Films that contain selenium: calculated mean nearest-neighbour distance and surface energy

This table collects our PET-OMAD-S results for the mean nearest-neighbour distance and surface energy of 12 films that contain selenium. We run all calculations in UPET.

| crystal | crystal structure | film | mean nearest-neighbour distance (Å) | surface energy (J/m²) |
|---|---|---|---|---|
| YSe(001) | rock salt | 5.7 Å | 2.8481 | 0.5 |
| PbSe(110) | rock salt | 6.6 Å | 2.9894 | 0.6 |
| PdSe2(010) | Pa-3 | 6.3 Å | 2.4497 | 0.3 |
| InCuSe2(110) | I-42d | 12.2 Å | 2.4143 | 0.4 |
| Mg2SeS(100) | Pmmn | 5.6 Å | 2.5550 | 1.0 |
| Be4CdSe2S3(11-20) | R3m | 7.2 Å | 2.1104 | 0.4 |
| SnPbSe2(11-20) | R-3m | 4.3 Å | 2.7551 | 0.2 |
| Zn2TeSe(11-20) | P3m1 | 8.3 Å | 2.4453 | 0.3 |
| Zn5SeS4(010) | Cm | 3.8 Å | 2.2536 | 0.4 |
| HfFeSe(110) | half-Heusler | 8.1 Å | 2.3944 | 1.3 |
| Hg2SeS(11-20) | P3m1 | 4.2 Å | 2.4819 | 0.1 |
| Pb5SeS4(100) | Immm | 8.6 Å | 2.7414 | 0.3 |

No clear tendency connects surface energy and mean nearest-neighbour distance in the table. The surface energy is highest for HfFeSe(110), at 1.3 J/m², and lowest for Hg2SeS(11-20), at 0.1 J/m².